**Calculated band gap, mean nearest-neighbour distance and transverse speed of sound of crystals with the rock-salt structure that contain nitrogen**

I used VASP with r2SCAN to calculate the band gap, mean nearest-neighbour distance and transverse speed of sound of 9 crystals with the rock-salt structure that contain nitrogen. The table collects the results.

| crystal | band gap (eV) | mean nearest-neighbour distance (Å) | transverse speed of sound (km/s) |
|---|---|---|---|
| GaN | 1.10 | 2.11 | 4.675 |
| YN | 0.60 | 2.45 | 4.698 |
| ScN | 0.34 | 2.25 | 6.267 |
| LaN | 0.23 | 2.65 | 3.242 |
| VN | 0.00 | 2.05 | 5.311 |
| PaN | 0.00 | 2.47 | 2.722 |
| ZrN | 0.00 | 2.29 | 4.645 |
| TiN | 0.00 | 2.12 | 6.156 |
| ThN | 0.00 | 2.58 | 2.780 |

In this table the highest transverse speed of sound belongs to ScN, with 6.267 km/s, and the lowest transverse speed of sound to PaN, with 2.722 km/s. In most pairs of crystals, the one with the higher transverse speed of sound has the smaller mean nearest-neighbour distance.

One deviation concerns ScN and GaN: with 6.267 km/s against 4.675 km/s, ScN has the higher transverse speed of sound, yet its mean nearest-neighbour distance, 2.25 Å, is larger than the 2.11 Å of GaN. The transverse speed of sound drops steadily as the changing element moves down its group (ScN 6.267 km/s, YN 4.698 km/s, LaN 3.242 km/s).